## Crystals of two elements: basal-plane lattice thermal conductivity at 300 K and birefringence

For 7 crystals of two elements we calculated the basal-plane lattice thermal conductivity at 300 K and birefringence with PBEsol in Quantum ESPRESSO 7.5. The values are set out in the following table.

```
crystal    structure  basal-plane lattice thermal conductivity at 300 K (W/(m K))  birefringence, extraordinary less ordinary index
ZrO2        P4_2/nmc                                                         6.23                                            -0.130
ZrO2        I4_1/amd                                                        13.91                                            -0.048
ZnTe     zinc blende                                                        22.76                                             0.000
SiO2        I4_1/amd                                                        84.62                                             0.017
B6As            R-3m                                                       143.21                                             0.041
AlP         wurtzite                                                        78.44                                             0.065
BP          wurtzite                                                       465.09                                             0.084
```

Of the crystals listed, BP has the highest birefringence (0.084) and ZrO2 (P4_2/nmc) the lowest (-0.130). Crystals whose birefringence is higher mostly show a higher basal-plane lattice thermal conductivity at 300 K as well.

Compare AlP with SiO2: birefringence 0.065 against 0.017, basal-plane lattice thermal conductivity at 300 K 78.44 W/(m K) against 84.62 W/(m K). Here the higher birefringence comes with a lower basal-plane lattice thermal conductivity at 300 K, contrary to the tendency. The 3 crystals that contain oxygen have a mean birefringence of -0.054, against 0.048 for the remainder.